The table below lists the maximum zone-centre phonon frequency without LO shift and longitudinal speed of sound of 15 crystals of space group C2/m that contain sulfur, calculated with PET-MAD-S 1.6 in UPET.

```
crystal      max. phonon at Γ, no LO shift (cm⁻¹)  longitudinal speed of sound (km/s)
Zr2TiSnS8                                  348.92                               4.762
Cd6Te2Se3S                                 220.30                               3.617
Pb6Te2SeS3                                 183.35                               3.200
AlWS4                                      446.79                               4.826
LaPb2PS6                                   360.90                               3.564
Cd8Se5S3                                   229.59                               4.144
Sn8Se5S3                                   167.38                               3.906
Cs2SiS4                                    608.33                               2.898
ZrTi2SnS8                                  367.36                               4.955
Zn3Sb2S2Cl8                                400.13                               3.472
Pb2SeS                                     201.89                               3.309
CuSbS2                                     285.26                               4.008
HfTiMo2S8                                  389.72                               4.569
HfTiPt2S8                                  342.65                               3.562
Li2LuBiS4                                  274.67                               4.021
```

Sorting the entries by maximum zone-centre phonon frequency without LO shift gives no recognizable pattern in the longitudinal speed of sound. Although the maximum zone-centre phonon frequency without LO shift of Zr2TiSnS8 (348.92 cm⁻¹) is close to that of HfTiPt2S8 (342.65 cm⁻¹), their longitudinal speed of sound differs clearly, at 4.762 km/s and 3.562 km/s.